Phosphorus vacancies: outward shift of the neighbours, maximum shift of a host atom and defect formation energy

Each of the 18 phosphorus vacancies in the table was calculated with PET-OMat-S using UPET, and the columns give their outward shift of the neighbours, maximum shift of a host atom and defect formation energy.

```
crystal       crystal structure                                                     defect  mean outward shift of neighbours (Å)  max. shift of a host atom (Å)  defect formation energy (eV)
BaSr2P2O8                  R-3m                                P vacancy, cell of 25 atoms                                -0.342                          1.754                         12.87
Al3As2P                    P3m1                                P vacancy, cell of 53 atoms                                -0.041                          0.377                          3.97
LiFeP                    P4/nmm                                P vacancy, cell of 23 atoms                                -0.135                          0.233                          3.95
Al2AsP                       Pm                  P vacancy (site 1 of 3), cell of 23 atoms                                -0.086                          0.211                          3.90
AlP                 zinc blende                                P vacancy, cell of 31 atoms                                -0.093                          0.093                          3.86
CaFe2AsP                   I4mm                                P vacancy, cell of 24 atoms                                -0.152                          0.161                          3.85
Al6GaP7                      Cm                  P vacancy (site 1 of 7), cell of 41 atoms                                -0.088                          0.158                          3.80
AlIn2SbP2                  Imm2        P vacancy (next to 2 Al and 2 In), cell of 29 atoms                                 0.064                          0.533                          2.73
WP2                      Cmc2_1                  P vacancy (4-fold site), cell of 35 atoms                                -0.246                          0.263                          2.45
Na4CuAuP2                  C2/m                                P vacancy, cell of 31 atoms                                -0.013                          0.157                          2.17
In2AsP                      R3m                                P vacancy, cell of 27 atoms                                -0.126                          0.565                          2.15
In6AsP5                    C222                  P vacancy (site 2 of 3), cell of 23 atoms                                -0.114                          0.400                          2.13
AlIn5SbAs3P2                 P1                 P vacancy (next to 4 In), cell of 35 atoms                                -0.145                          0.636                          2.09
In4As3P                     R3m                                P vacancy, cell of 31 atoms                                -0.107                          0.431                          2.07
Al3PN2                     Imm2                                P vacancy, cell of 29 atoms                                -0.131                          0.351                          2.06
Al2GaIn2P5                  R3m                  P vacancy (site 1 of 5), cell of 29 atoms                                -0.193                          0.318                          1.97
Li2ZnCdP2                   R3m  P vacancy (next to 3 Cd, 4 Li and 1 Zn), cell of 23 atoms                                -0.002                          0.357                          1.96
InBP2                      P3m1                  P vacancy (4-fold site), cell of 35 atoms                                 0.404                          0.404                         -0.54
```

Of the crystals listed, the P vacancy in BaSr2P2O8 has the highest defect formation energy, 12.87 eV, and the P vacancy in InBP2 the lowest, -0.54 eV. No clear trend links the defect formation energy to the maximum shift of a host atom among the entries listed. The defect energies refer to atoms exchanged with the pure elements, and the defects themselves are neutral.